The following effective hole mass and minimum direct gap values were obtained from VASP 6.6.1 calculations with PBE. The set comprised 9 crystals that contain sodium.

```
crystal	structure	hole mass (mₑ)	minimum direct gap (eV)
Na3ScBr4F2	I4/mmm	2.786	3.57
NaAlSiO4	P6_3	2.165	4.12
NaScHf2O6	I-42m	1.248	3.15
Na4SnS4	P-42_1c	1.076	2.08
Na2CdAu4S4	Ibam	1.068	1.90
CsNaPb2F6	R3	0.840	3.96
K2NaNb3S9	P3m1	0.686	0.66
NaLiNb2Se6	R3	0.672	0.72
NaBiS2	I4_1/amd	0.155	1.02
```

The largest minimum direct gap in the table belonged to NaAlSiO4, at 4.12 eV, and the smallest to K2NaNb3S9, at 0.66 eV. In most cases, the crystals with the larger effective hole mass also showed the larger minimum direct gap.

The trend did not hold for NaScHf2O6 compared with CsNaPb2F6. Although NaScHf2O6 had the larger effective hole mass (1.248 mₑ versus 0.840 mₑ), its minimum direct gap (3.15 eV) was smaller than that of CsNaPb2F6 (3.96 eV). The mean minimum direct gap was 1.42 eV among the 4 crystals that contain sulfur and 3.10 eV among the rest.